**Data memo: density, volume per atom and effective electron mass of crystals of space group P4/mmm that contain oxygen**

Calculations with PBEsol in Quantum ESPRESSO 7.5 gave the density, volume per atom and effective electron mass shown below for 10 crystals of space group P4/mmm that contain oxygen. Unlike the other columns, the mean atomic mass is fixed by the formula alone.

| crystal | mean atomic mass (u) | density (g/cm³) | volume per atom (Å³) | electron mass (mₑ) |
|---|---|---|---|---|
| SrSc2ZrO6 | 36.5 | 4.88 | 12.4 | 0.767 |
| KYZr2O6 | 40.6 | 4.98 | 13.5 | 0.511 |
| BaSrZr2O6 | 50.3 | 5.82 | 14.4 | 0.487 |
| Ba2SeO | 92.4 | 5.25 | 29.2 | 0.396 |
| InPb2SbO6 | 74.7 | 9.00 | 13.8 | 0.305 |
| HfSnPb2O6 | 80.8 | 9.78 | 13.7 | 0.281 |
| YBi2O4F | 73.7 | 8.03 | 15.2 | 0.246 |
| Sr2ZrPbO6 | 57.0 | 6.52 | 14.5 | 0.229 |
| Ba2ZrPbO6 | 66.9 | 7.35 | 15.1 | 0.201 |
| Ba2HfPbO6 | 75.6 | 8.41 | 14.9 | 0.182 |

Sorting by effective electron mass shows a tendency: a larger effective electron mass is usually paired with a lower density. The tendency does not hold for InPb2SbO6 and Sr2ZrPbO6. Although InPb2SbO6 has the larger effective electron mass, 0.305 mₑ against 0.229 mₑ, its density of 9.00 g/cm³ is higher than the 6.52 g/cm³ of Sr2ZrPbO6.